For each of 18 crystals of space group P4/mmm that contain carbon the table gives mean nearest-neighbour distance and formation energy from PET-OMat-S calculations run in UPET.

```
crystal    mean nearest-neighbour distance (Å)  formation energy (eV/atom)
ZrHfNbCN2                                2.244                       -1.29
HfTaCN                                   2.243                       -1.18
ZrTaC2                                   2.285                       -0.80
HfNbC2                                   2.282                       -0.78
ZrNbC2                                   2.293                       -0.73
TiVC2                                    2.118                       -0.68
Ta3NbC4                                  2.225                       -0.61
ZrVC2                                    2.210                       -0.50
Mn6AlAuC2                                2.087                       -0.16
Mn2FeSiC                                 2.014                       -0.15
Mn6ZnGeC2                                2.055                       -0.13
HfAlC2                                   2.214                       -0.12
TiAlC2                                   2.147                       -0.11
NbCrC2                                   2.168                       -0.08
ZrAlC2                                   2.232                       -0.04
NbAlC2                                   2.200                       -0.01
Co6GeSnC2                                2.044                        0.00
Ni7CuC2                                  2.013                        0.22
```

A larger mean nearest-neighbour distance generally goes with a lower formation energy here, though not in every case. An exception: ZrAlC2 has a larger mean nearest-neighbour distance than TiVC2 (2.232 Å against 2.118 Å), yet its formation energy is higher (-0.04 eV/atom against -0.68 eV/atom).